Calculated band gap and electron affinity of films that contain hafnium

I calculated the band gap and electron affinity for 15 films that contain hafnium with r2SCAN, using VASP 6.6.1, and list the results below.

\begin{tabular}{lrrrr}
\hline
crystal & crystal structure & film & band gap (eV) & electron affinity (eV) \\
\hline
Y2HfO5(001) & Cmcm & 10.8 Å & 3.669 & 1.042 \\
SrHfO3(001) & Pnma & 8.6 Å & 4.048 & 1.934 \\
Sc2HfGeO7(010) & Cm & 4.4 Å & 3.822 & 2.169 \\
ZrHfO4(110) & I4\_1/a & 3.6 Å & 4.199 & 2.220 \\
HfSiO4(100) & P-42\_1m & 9.0 Å & 5.192 & 2.536 \\
HfO2(001) & P2\_1/c & 5.2 Å & 4.787 & 2.656 \\
BaHfAs2(11-20) & R-3m & 4.0 Å & 1.304 & 2.679 \\
HfTiO4(001) & C2/m & 6.5 Å & 3.748 & 3.229 \\
MgHfIn2O6(11-20) & P-3m1 & 5.2 Å & 2.239 & 3.503 \\
ZrHfSe4(010) & P2\_1/m & 7.9 Å & 1.093 & 4.375 \\
Zr2HfS6(11-20) & P-3m1 & 4.7 Å & 0.628 & 4.786 \\
HfTiSe4(010) & P2\_1/m & 7.7 Å & 1.004 & 5.242 \\
ZrHfTi2O8(100) & Imm2 & 10.1 Å & 2.106 & 5.304 \\
HfSnO4(100) & Cmmm & 13.5 Å & 2.002 & 5.759 \\
HfMoN2O2(001) & C2/m & 13.0 Å & 1.465 & 5.835 \\
\hline
\end{tabular}

The electron affinity is largest for HfMoN2O2(001) and smallest for Y2HfO5(001). Crystals with a larger electron affinity mostly have a smaller band gap. HfO2(001) goes against this. Its electron affinity is larger than that of Y2HfO5(001) (2.656 eV against 1.042 eV), yet its band gap is larger (4.787 eV against 3.669 eV). With electron affinity values of 2.656 eV and 2.679 eV, HfO2(001) and BaHfAs2(11-20) are almost equal in this respect, yet their band gap differs clearly: 4.787 eV against 1.304 eV.